### Computed distance to the site's neighbours and density of states near the Fermi level for silicon-doped crystals

Below are the distance to the site's neighbours and density of states near the Fermi level of 8 silicon-doped crystals, obtained from r2SCAN calculations in the unnamed code.

| crystal | crystal structure | defect | mean distance to neighbours (Å) | DOS within 0.4 eV of the Fermi level (states/eV per atom) |
|---|---|---|---|---|
| V2GaC | P6_3/mmc | Si-doped, cell of 32 atoms | 2.78 | 0.56 |
| Au | fcc | Si-doped, cell of 27 atoms | 2.88 | 0.30 |
| Cu3AsS4 | I-42m | Si-doped, cell of 32 atoms | 2.15 | 0.34 |
| Mo | bcc | Si-doped, cell of 32 atoms | 2.74 | 0.58 |
| Pt | fcc | Si-doped, cell of 27 atoms | 2.73 | 1.28 |
| AlB2 | P6/mmm | Si-doped, cell of 24 atoms | 2.40 | 0.12 |
| Mn2GaCo | F-43m | Si-doped, cell of 32 atoms | 2.50 | 0.34 |
| Nb2C | CdI2 type | Si-doped, cell of 27 atoms | 2.37 | 0.47 |

Between the density of states near the Fermi level and the distance to the site's neighbours of these crystals there is no clear connection. Si-doped Pt has the highest density of states near the Fermi level in the table, at 1.28 states/eV per atom, and Si-doped AlB2 the lowest, at 0.12 states/eV per atom.